Below are 14 crystals that contain thallium. The columns give their elastic constant C12, elastic constant C33, mean nearest-neighbour distance and Young's modulus. These values come from PBE calculations in VASP.

| crystal | structure | C12 (GPa) | C33 (GPa) | mean nearest-neighbour distance (Å) | Young's modulus (GPa) |
|---|---|---|---|---|---|
| TlSbTe2 | R-3m | 14.2 | 39 | 3.195 | 45 |
| TlSbO3 | R-3 | 49.5 | 4 | 2.137 | 32 |
| InTlTe2 | I4/mcm | 13.9 | 50 | 3.060 | 27 |
| TlSe | I4/mcm | 14.7 | 58 | 2.930 | 24 |
| KTlCl2 | P-3m1 | 12.9 | 34 | 3.215 | 20 |
| KTlBr2 | P-3m1 | 11.3 | 27 | 3.367 | 17 |
| TiTl2F6 | P-3m1 | 25.0 | 31 | 2.151 | 17 |
| CsTlCl2 | P-3m1 | 11.7 | 29 | 3.358 | 16 |
| KTlI2 | P4/mmm | 6.0 | 31 | 3.734 | 16 |
| Tl3BrCl2 | P-6m2 | 14.0 | 33 | 3.286 | 15 |
| CsTlBr2 | P-3m1 | 10.1 | 23 | 3.491 | 14 |
| KTlI2 | P-3m1 | 9.3 | 20 | 3.587 | 14 |
| Tl3I2Br | P-6m2 | 11.2 | 26 | 3.483 | 14 |
| CsTlI2 | P-3m1 | 8.5 | 18 | 3.685 | 12 |

Of all crystals here, TlSbTe2 has the highest Young's modulus. Its value is 45 GPa. The lowest Young's modulus is that of CsTlI2, at 12 GPa. The mean nearest-neighbour distance mostly falls as the Young's modulus grows. A few crystals may break this pattern. KTlI2 (P4/mmm) and Tl3I2Br go against this tendency. KTlI2 (P4/mmm) has the higher Young's modulus, 16 GPa against 14 GPa. Yet its mean nearest-neighbour distance is larger, 3.734 Å against 3.483 Å. TlSbTe2 and TiTl2F6 likewise go against the tendency. The Young's modulus of TlSbTe2 (45 GPa) is higher than that of TiTl2F6 (17 GPa). Even so, the mean nearest-neighbour distance of TlSbTe2 (3.195 Å) is larger than that of TiTl2F6 (2.151 Å).